The elastic constant C44, maximum zone-centre phonon frequency without LO shift, elastic constant C33 and mean nearest-neighbour distance given here for 17 crystals that contain platinum come from PET-OMat-S calculations in UPET.

```
crystal     structure  C44 (GPa)  max. phonon at Γ, no LO shift (cm⁻¹)  C33 (GPa)  mean nearest-neighbour distance (Å)
PtRu7          P4/mmm      112.8                                   192        469                               2.6564
CoNi6Pt          R-3m       10.3                                   248        377                               2.4010
Co3PtSi4           R3       70.8                                   393        349                               2.3510
CoPd6Pt          R-3m       12.4                                   195        300                               2.6518
FeNi3PtIr3      P-4m2      139.0                                   249        295                               2.5783
Ti3Co4Pt         R-3m       52.8                                   310        283                               2.4330
V2NiPtSi2         R3m       52.5                                   333        263                               2.3842
MnNi9Pt2       P4/mmm      117.4                                   272        261                               2.5371
Pt3N           P6_322       40.3                                   368        248                               2.1311
TiPtSi4          R-3m       61.7                                   362        248                               2.5010
Co3Pd3Pt2        P4mm       95.8                                   233        241                               2.5959
AlInPt5        P4/mmm       59.7                                   357        215                               2.6162
Co2PtRuSi8        R3m       50.7                                   367        213                               2.3462
GaCu6Pt        P4/mmm       68.3                                   225        170                               2.5961
NiPtSi           P3m1       59.4                                   364        164                               2.3492
Ti2CuPt        P4/mmm       60.5                                   278        158                               2.6918
Sr2MnPtO6      P4/mmm       67.7                                   637        142                               2.1336
```

Mean nearest-neighbour distance and maximum zone-centre phonon frequency without LO shift tend to run opposite ways: a larger mean nearest-neighbour distance mostly means a lower maximum zone-centre phonon frequency without LO shift. Against this, AlInPt5 has a larger mean nearest-neighbour distance than CoNi6Pt (2.6162 Å against 2.4010 Å) but a higher maximum zone-centre phonon frequency without LO shift (357 cm⁻¹ against 248 cm⁻¹). Ti2CuPt is also an exception: its mean nearest-neighbour distance is larger than that of Co3Pd3Pt2 (2.6918 Å against 2.5959 Å), yet its maximum zone-centre phonon frequency without LO shift, 278 cm⁻¹, is higher than the 233 cm⁻¹ of Co3Pd3Pt2. Sr2MnPtO6 has the highest maximum zone-centre phonon frequency without LO shift in the table (637 cm⁻¹), PtRu7 the lowest maximum zone-centre phonon frequency without LO shift (192 cm⁻¹).